Table of mean nearest-neighbour distance and elastic constant C12 for crystals of space group R3m

For 8 crystals of space group R3m, the mean nearest-neighbour distance and elastic constant C12 were computed with PET-OMat-S using UPET, and the results are collected in the following table.

```json
[
  {"crystal": "InAg2BiSb2", "mean nearest-neighbour distance (Å)": 2.9676, "C12 (GPa)": 44},
  {"crystal": "RbYBr2Cl2", "mean nearest-neighbour distance (Å)": 2.8999, "C12 (GPa)": 42},
  {"crystal": "Cu2IBr", "mean nearest-neighbour distance (Å)": 2.5211, "C12 (GPa)": 32},
  {"crystal": "Si9Ge2Sn3", "mean nearest-neighbour distance (Å)": 2.4540, "C12 (GPa)": 36},
  {"crystal": "Mg2Zn3SeS4", "mean nearest-neighbour distance (Å)": 2.4017, "C12 (GPa)": 44},
  {"crystal": "Co2IrRuSi8", "mean nearest-neighbour distance (Å)": 2.3609, "C12 (GPa)": 106},
  {"crystal": "ZrTi3MoN5", "mean nearest-neighbour distance (Å)": 2.1521, "C12 (GPa)": 167},
  {"crystal": "InB4PN4", "mean nearest-neighbour distance (Å)": 1.6820, "C12 (GPa)": 105}
]
```

Of the crystals listed, ZrTi3MoN5 has the highest elastic constant C12, 167 GPa, and Cu2IBr has the lowest elastic constant C12, 32 GPa. In general, the elastic constant C12 is lower where the mean nearest-neighbour distance is larger. Compare InAg2BiSb2 and Si9Ge2Sn3: the mean nearest-neighbour distance is larger for InAg2BiSb2 (2.9676 Å against 2.4540 Å), whereas the elastic constant C12 of InAg2BiSb2 is higher (44 GPa against 36 GPa). This does not follow the tendency.